**Films that contain iron: computed surface energy and maximum atomic spin moment**

The surface energy and maximum atomic spin moment given below were computed for 10 films that contain iron at the PBE level, with Quantum ESPRESSO 7.5 used for all runs.

```json
[
  {"crystal": "MnFe2(0001)", "crystal structure": "CdI2 type", "film": "4.9 Å", "surface energy (J/m²)": 2.49, "max. spin moment of an atom (μB)": 2.77},
  {"crystal": "FeSi(10-10)", "crystal structure": "NiAs type", "film": "7.2 Å", "surface energy (J/m²)": 1.61, "max. spin moment of an atom (μB)": 1.25},
  {"crystal": "YFe2B2(100)", "crystal structure": "I4/mmm", "film": "7.2 Å", "surface energy (J/m²)": 2.40, "max. spin moment of an atom (μB)": 1.46},
  {"crystal": "CrFeTe2(010)", "crystal structure": "Imm2", "film": "5.7 Å", "surface energy (J/m²)": 0.67, "max. spin moment of an atom (μB)": 3.62},
  {"crystal": "FeCoB2(100)", "crystal structure": "Pmn2_1", "film": "4.5 Å", "surface energy (J/m²)": 3.01, "max. spin moment of an atom (μB)": 1.86},
  {"crystal": "FeCo(010)", "crystal structure": "P2_1/m", "film": "6.0 Å", "surface energy (J/m²)": 2.32, "max. spin moment of an atom (μB)": 2.82},
  {"crystal": "FeSe(11-20)", "crystal structure": "NiAs type", "film": "5.7 Å", "surface energy (J/m²)": 0.62, "max. spin moment of an atom (μB)": 2.36},
  {"crystal": "TiFeSb4(100)", "crystal structure": "I422", "film": "13.3 Å", "surface energy (J/m²)": 0.56, "max. spin moment of an atom (μB)": 2.52},
  {"crystal": "FeRh(110)", "crystal structure": "CsCl type", "film": "12.8 Å", "surface energy (J/m²)": 1.91, "max. spin moment of an atom (μB)": 3.28},
  {"crystal": "Fe5Ni(010)", "crystal structure": "Cmmm", "film": "18.1 Å", "surface energy (J/m²)": 2.47, "max. spin moment of an atom (μB)": 2.81}
]
```

When maximum atomic spin moment is compared with surface energy, no clear pattern is found for these crystals. The highest surface energy in the table is found for FeCoB2(100) (3.01 J/m²), and the lowest surface energy for TiFeSb4(100) (0.56 J/m²).